Here are calculated values for 9 films with (100) faces, covering density of states near the Fermi level, surface energy, work function and mean nearest-neighbour distance, obtained with PBE using VASP.

<table>
<tr><th>crystal</th><th>crystal structure</th><th>film</th><th>DOS within 0.2 eV of the Fermi level (states/eV per atom)</th><th>surface energy (J/m²)</th><th>work function (eV)</th><th>mean nearest-neighbour distance (Å)</th></tr>
<tr><td>TiNbO4(100)</td><td>Cmmm</td><td>10.0 Å</td><td>0.5</td><td>0.8</td><td>4.7</td><td>1.93</td></tr>
<tr><td>CaSn(100)</td><td>Cmcm</td><td>4.8 Å</td><td>1.4</td><td>0.8</td><td>3.2</td><td>3.03</td></tr>
<tr><td>Ni2Ge(100)</td><td>Pnma</td><td>10.3 Å</td><td>0.6</td><td>1.2</td><td>4.6</td><td>2.38</td></tr>
<tr><td>ZrTiSi2Ge2(100)</td><td>C2</td><td>8.8 Å</td><td>0.5</td><td>1.4</td><td>4.1</td><td>2.58</td></tr>
<tr><td>LaCo2SiGe(100)</td><td>I4mm</td><td>6.0 Å</td><td>0.8</td><td>1.6</td><td>3.8</td><td>2.39</td></tr>
<tr><td>ZrHfGe2(100)</td><td>Pmmn</td><td>6.0 Å</td><td>0.8</td><td>1.6</td><td>4.0</td><td>2.74</td></tr>
<tr><td>NiGe(100)</td><td>Pnma</td><td>10.8 Å</td><td>0.5</td><td>1.7</td><td>4.6</td><td>2.38</td></tr>
<tr><td>TiVW2N2(100)</td><td>Imm2</td><td>8.4 Å</td><td>0.7</td><td>1.9</td><td>3.8</td><td>2.06</td></tr>
<tr><td>PtMo(100)</td><td>Pmma</td><td>9.0 Å</td><td>1.0</td><td>2.2</td><td>5.1</td><td>2.67</td></tr>
</table>

As a rough rule in this table, the density of states near the Fermi level is higher for crystals whose mean nearest-neighbour distance is larger, although not every pair follows it. This does not hold for ZrTiSi2Ge2(100) and TiVW2N2(100): the mean nearest-neighbour distance of ZrTiSi2Ge2(100) is larger (2.58 Å compared with 2.06 Å), but its density of states near the Fermi level is lower, 0.5 states/eV per atom against 0.7 states/eV per atom. The mean density of states near the Fermi level is 0.6 states/eV per atom over the 3 crystals that contain titanium and 0.8 states/eV per atom over the others.